### Calculated effective electron mass and Debye temperature of crystals of space group P-31m

This table gives the effective electron mass and Debye temperature of 7 crystals of space group P-31m as calculated with PBEsol in Quantum ESPRESSO. The column of mean atomic mass comes from the formula, not from the calculations.

| crystal | electron mass (mₑ) | mean atomic mass (u) | elastic Debye temperature (K) |
|---|---|---|---|
| NiSb2O6 | 0.3 | 44.25 | 477 |
| PbAs2O6 | 0.3 | 50.34 | 421 |
| SnSb2O6 | 0.4 | 50.91 | 371 |
| CdP2O6 | 0.4 | 30.04 | 645 |
| PbSb2O6 | 0.4 | 60.75 | 349 |
| GeSb2O6 | 0.5 | 45.79 | 408 |
| Nb2PbO6 | 1.0 | 54.33 | 357 |

The highest Debye temperature in this set belongs to CdP2O6 (645 K) and the lowest to PbSb2O6 (349 K). The mean atomic mass and the Debye temperature move mostly in opposite directions: a higher mean atomic mass usually goes with a lower Debye temperature. Compare PbAs2O6 with GeSb2O6: although PbAs2O6 has the higher mean atomic mass, 50.34 u as opposed to 45.79 u, its Debye temperature (421 K) is higher than that of GeSb2O6 (408 K). Splitting the table into the 3 crystals that contain lead and the rest gives mean Debye temperature values of 376 K and 475 K.